**Table of shear modulus and bulk modulus: crystals of two elements**

The table below lists the shear modulus and bulk modulus of 11 crystals of two elements, all calculated with PBEsol in SIESTA 5.4.2.

| crystal | structure | shear modulus (GPa) | bulk modulus (GPa) |
|---|---|---|---|
| TiNi3 | Cu3Au type | 110 | 224.1 |
| NbMo | CsCl type | 88 | 236.2 |
| Nb3Au | Pm-3n | 76 | 206.0 |
| Si2Ge | Imma | 57 | 83.1 |
| Si9Sn | I-4m2 | 55 | 85.9 |
| MgPd3 | Cu3Au type | 49 | 156.9 |
| Si5Sn3 | P-43m | 42 | 67.3 |
| YGa3 | Cu3Au type | 42 | 73.5 |
| Al2Ru | antifluorite | 37 | 123.2 |
| LiAu3 | Cu3Au type | 35 | 129.6 |
| InP | zinc blende | 32 | 66.5 |

A higher shear modulus usually goes with a higher bulk modulus in this table. A case that does not fit is the comparison of Si2Ge (shear modulus 57 GPa, bulk modulus 83.1 GPa) with LiAu3 (shear modulus 35 GPa, bulk modulus 129.6 GPa), where the higher shear modulus is accompanied by a lower bulk modulus. The shear modulus is highest for TiNi3 and lowest for InP, with values of 110 GPa and 32 GPa respectively.